# Sheets that contain tin: minimum direct gap, effective hole mass, ionisation energy and electron affinity

Here we collect the minimum direct gap, effective hole mass, ionisation energy and electron affinity of 7 sheets that contain tin. Every value was calculated with rev-vdW-DF2, using Quantum ESPRESSO.

| crystal | form | minimum direct gap (eV) | hole mass (mₑ) | ionisation energy (eV) | electron affinity (eV) |
|---|---|---|---|---|---|
| ZrSnF6 | 2 layers | 4.14 | 2.305 | 6.556 | 2.42 |
| Sn2SbS2I3 | single layer | 1.21 | 2.251 | 5.666 | 4.52 |
| V2Sn3O8 | single layer | 2.23 | 1.468 | 5.794 | 3.57 |
| PtSnSe2S2 | 3 layers | 1.11 | 0.768 | 5.886 | 5.01 |
| SnPS3 | 2 layers | 1.72 | 0.515 | 5.914 | 4.31 |
| PtSn2S6 | 2 layers | 1.62 | 0.502 | 6.451 | 5.05 |
| PtSnS4 | 2 layers | 1.21 | 0.459 | 6.200 | 5.24 |

A larger effective hole mass mostly goes with a smaller electron affinity in this table, although the trend is not strict. Not all crystals follow this pattern. The effective hole mass is larger for Sn2SbS2I3 (2.251 mₑ) than for V2Sn3O8 (1.468 mₑ), whereas the electron affinity of Sn2SbS2I3 (4.52 eV) is larger than that of V2Sn3O8 (3.57 eV). If we split the table, the 3 crystals that contain platinum come to a mean effective hole mass of 0.576 mₑ, against 1.635 mₑ for all others.